The table lists the substitution energy, distance to the site's neighbours and change in volume per atom of 15 nitrogen-doped crystals, calculated with PET-OMat-S in UPET 0.3.1.

| crystal | crystal structure | defect | substitution energy (eV) | mean distance to neighbours (Å) | change in volume (%) |
|---|---|---|---|---|---|
| MgZnCd2S2O2 | Amm2 | N-doped, cell of 32 atoms | 3.2 | 1.96 | −2.9 |
| Mg4GeSn | P4/mmm | N-doped, cell of 24 atoms | 1.3 | 2.91 | −1.3 |
| Si7Ge | R3m | N-doped, cell of 32 atoms | 1.2 | 2.05 | −4.2 |
| SiGe | Pnma | N-doped, cell of 32 atoms | 1.2 | 2.07 | −4.0 |
| Mg2Si | antifluorite | N-doped, cell of 24 atoms | 0.9 | 2.75 | −3.0 |
| Si3GeSnC3 | P3m1 | N-doped, cell of 32 atoms | 0.2 | 2.11 | 0.1 |
| AlP | zinc blende | N-doped, cell of 32 atoms | −0.3 | 2.00 | −4.1 |
| Si3SnC4 | P-43m | N-doped, cell of 32 atoms | −1.1 | 1.99 | −0.8 |
| MgC2 | I4/mmm | N-doped, cell of 24 atoms | −1.3 | 1.19 | −0.5 |
| MoSiC2 | P6_3mc | N-doped, cell of 32 atoms | −1.6 | 2.01 | −0.4 |
| CaC2 | C2/c | N-doped, cell of 24 atoms | −1.6 | 1.19 | −0.7 |
| NbSi2C3 | P3m1 | N-doped, cell of 24 atoms | −1.7 | 1.98 | −1.0 |
| Zr5Al2C3 | R-3m | N-doped, cell of 30 atoms | −1.9 | 2.31 | −0.5 |
| Hf2TiC3 | P-3m1 | N-doped, cell of 24 atoms | −2.2 | 2.26 | −0.5 |
| Sc2C | CdI2 type | N-doped, cell of 27 atoms | −2.5 | 2.26 | −1.3 |

The change in volume per atom of N-doped MgZnCd2S2O2 is −2.9 % and that of N-doped Si3SnC4 is −0.8 %, although their distance to the site's neighbours is nearly the same: 1.96 Å against 1.99 Å. The change in volume per atom does not follow the distance to the site's neighbours in any clear way here.

Neutral defects are assumed throughout, and atoms are exchanged with the pure elements in computing their energies.